# Band gaps across crystals that contain antimony

We calculated band gaps for 8 crystals that contain antimony with HSE06, using VASP. The table gives the results. The calculations use structures relaxed with rev-vdW-DF2. The mean atomic mass is derived from the formula rather than computed.

| crystal | band gap (eV) | mean atomic mass (u) |
|---|---|---|
| PbSb2Te2S2 (R3m) | 0.16 | 110.01 |
| BSbAs2 (P-3m1) | 0.00 | 70.60 |
| B2SbN (P-6m2) | 0.00 | 39.35 |
| Ge2BiSbS5 (P3m1) | 0.86 | 70.70 |
| GeBiSbTe4 (C2/m) | 0.67 | 130.54 |
| In2SbCl (P-6m2) | 0.44 | 96.71 |
| ScGe2SbS5 (P3m1) | 1.08 | 52.48 |
| Cr2SbTe2 (P6_3/mmc) | 0.00 | 96.19 |

The band gap and the mean atomic mass show no clear relation in this table. The 3 crystals that contain germanium have a mean band gap of 0.87 eV, the others one of 0.12 eV.